## Memo on formation energy, elastic constant C33 and elastic constant C13 of crystals of four elements

The formation energy, elastic constant C33 and elastic constant C13 of 15 crystals of four elements are tabulated below. I obtained them from calculations with PBEsol, carried out in the unnamed plane-wave code.

```
crystal      structure  formation energy (eV/atom)  C33 (GPa)  C13 (GPa)
ZrNb2CN2          P3m1                      −1.187        463        221
Ti3Mo3C2O4       P-3m1                      −1.023        515        178
Al2Ga4As3P3       P3m1                      −0.384        169         35
SrHf2PbO6       P4/mmm                      −2.958        355         83
Cd3HgTe2Se2       P3m1                      −0.395         74         32
TiNbAl2Ru4        R-3m                      −0.696        384        165
Zn6Te3SeS2        P31m                      −0.525        117         34
Ba3Zr2PbO9       P-3m1                      −2.851        249         98
ZrAlCN             R3m                      −0.840        449        101
Si3Ge6SnPb2       P31m                       0.222        129         26
Ba2TaGaO6       P4/mmm                      −2.805        221        100
Si2Ge2SnC         P3m1                       0.266        203         38
Be2GeSnAs4         I-4                      −0.153        117         47
MgGeSbN           P3m1                      −0.156         98         27
GaCuHg2S4          I-4                      −0.409         87         62
```

Formation energy and elastic constant C13 broadly move in opposite directions. Most crystals with a higher formation energy have a lower elastic constant C13. I find that Ti3Mo3C2O4 and SrHf2PbO6 break the tendency. Ti3Mo3C2O4 has the higher formation energy (−1.023 eV/atom to −2.958 eV/atom), while its elastic constant C13, 178 GPa, is higher than that of SrHf2PbO6, 83 GPa. Taking only the 4 crystals that contain oxygen, I get a mean formation energy of −2.409 eV/atom, compared with −0.387 eV/atom for all other entries. I find the highest formation energy for Si2Ge2SnC, 0.266 eV/atom, and the lowest formation energy for SrHf2PbO6, −2.958 eV/atom.